### Calculated longitudinal speed of sound, transverse speed of sound, shear modulus and volume per atom of crystals of two elements

The table below lists the longitudinal speed of sound, transverse speed of sound, shear modulus and volume per atom of 7 crystals of two elements, all calculated with PBE in VASP.

| crystal | longitudinal speed of sound (km/s) | transverse speed of sound (km/s) | shear modulus (GPa) | volume per atom (Å³) |
|---|---|---|---|---|
| KPb2 (cubic Laves) | 2.2 | 0.99 | 7 | 37.04 |
| AgAu (WC type) | 3.2 | 1.37 | 26 | 17.91 |
| FeSe (wurtzite) | 3.3 | 1.45 | 11 | 22.02 |
| YHg (CsCl type) | 3.3 | 1.72 | 27 | 25.88 |
| SrTe (rock salt) | 3.6 | 2.07 | 20 | 38.03 |
| NiAg3 (Cmmm) | 4.0 | 1.88 | 35 | 16.04 |
| SiO2 (P6_222) | 8.6 | 3.53 | 30 | 14.03 |

A larger volume per atom usually goes together with a lower shear modulus in this table. Not every pair follows this rule. With 25.88 Å³ against 17.91 Å³, YHg has a larger volume per atom than AgAu, but its shear modulus is higher: 27 GPa compared with 26 GPa. In this set, SrTe stands at the top in volume per atom, with 38.03 Å³, and SiO2 at the bottom, with 14.03 Å³.